We start with 7 crystals of space group P312. Their lattice parameter a, density and maximum zone-centre phonon frequency without LO shift were calculated with MACE-MPA-0 in MACE, and the table shows the results.

| crystal | a (Å) | density (g/cm³) | max. phonon at Γ, no LO shift (cm⁻¹) |
|---|---|---|---|
| Co2Cu3AuSn6 | 7.15 | 8.76 | 218.79 |
| Ag2SnBiAsS6 | 6.56 | 5.44 | 263.13 |
| KMnCuCl6 | 6.32 | 2.50 | 276.30 |
| Al7Ir3WMo | 4.92 | 9.85 | 283.37 |
| SrNbAsO6 | 5.19 | 4.61 | 702.57 |
| CaNbAsO6 | 5.14 | 4.31 | 702.63 |
| BaNbAsO6 | 5.23 | 4.82 | 707.93 |

Crystals with a higher maximum zone-centre phonon frequency without LO shift tend to have a smaller lattice parameter a, although the trend is not strict. One exception is worth pointing out: BaNbAsO6 has a higher maximum zone-centre phonon frequency without LO shift than Al7Ir3WMo (707.93 cm⁻¹ against 283.37 cm⁻¹), but its lattice parameter a is larger, 5.23 Å compared with 4.92 Å.

Calculations of this kind do not tell us whether all of these crystals can actually be made, and some of them exist only on paper.